We report here the density of states near the Fermi level and maximum atomic spin moment of 12 films with (10-10) faces, as calculated at the LDA level in SIESTA. Structural relaxation had been performed separately, using PBE, before the properties were calculated.

```
crystal          crystal structure                    film  DOS within 0.2 eV of the Fermi level (states/eV per atom)  max. spin moment of an atom (μB)
MnZnTe2(10-10)               P-3m1                  10.7 Å                                                      0.440                               4.3
CrSb(10-10)              NiAs type                   7.0 Å                                                      0.511                               3.3
MnTe(10-10)              NiAs type                   7.3 Å                                                      0.712                               4.0
FeGe(10-10)                 P6/mmm                  14.3 Å                                                      0.770                               2.2
Fe2Si(10-10)                 P-3m1                  13.6 Å                                                      0.775                               2.5
Ta4V2C3(10-10)                   –   8 Å, V at the surface                                                      0.833                               1.2
MnFeTe2(10-10)               P-3m1                  14.4 Å                                                      0.938                               3.9
Ti2Nb4C3(10-10)                  –  8 Å, Ti at the surface                                                      0.993                               0.0
FeNi(10-10)                   R-3m                   3.6 Å                                                      1.244                               3.0
FeTe(10-10)              NiAs type                   7.1 Å                                                      1.473                               2.2
CoAg(10-10)                   R-3m                   3.9 Å                                                      1.810                               1.9
NiPd5(10-10)                 P-3m1                   9.6 Å                                                      2.026                               0.9
```

Broadly speaking, the density of states near the Fermi level and the maximum atomic spin moment move in opposite directions: where the former is higher, the latter is usually smaller. MnFeTe2(10-10) and FeGe(10-10) depart from this pattern: with 0.938 states/eV per atom against 0.770 states/eV per atom, MnFeTe2(10-10) has the higher density of states near the Fermi level, yet its maximum atomic spin moment of 3.9 μB is larger than the 2.2 μB found for FeGe(10-10). NiPd5(10-10) shows the highest density of states near the Fermi level (2.026 states/eV per atom) and MnZnTe2(10-10) the lowest (0.440 states/eV per atom).